## Computed densities of states near the Fermi level for a set of crystals that contain tungsten

Calculations with PBE, carried out in CP2K 2026.2, gave the densities of states near the Fermi level of 6 crystals that contain tungsten shown in the table. Prior to these calculations, the structures were relaxed with r2SCAN. The mean atomic mass was not calculated but followed directly from the formula of each crystal.

```
crystal   structure  DOS within 0.2 eV of the Fermi level (states/eV per atom)  mean atomic mass (u)
ZrNbW2N4       Pmm2                                                       0.27                  76.0
WMo            P3m1                                                       0.79                 139.9
TaAgW3           Cm                                                       0.65                 168.1
RuWN         P4/nmm                                                       0.71                  99.6
TiIrRuW        P4mm                                                       0.96                 131.2
W5Mo3            P2                                                       0.50                 150.9
```

With 0.96 states/eV per atom, TiIrRuW showed the highest density of states near the Fermi level of all entries. At the other end, the density of states near the Fermi level of ZrNbW2N4 was 0.27 states/eV per atom. No clear relation between the mean atomic mass and the density of states near the Fermi level was found in this table.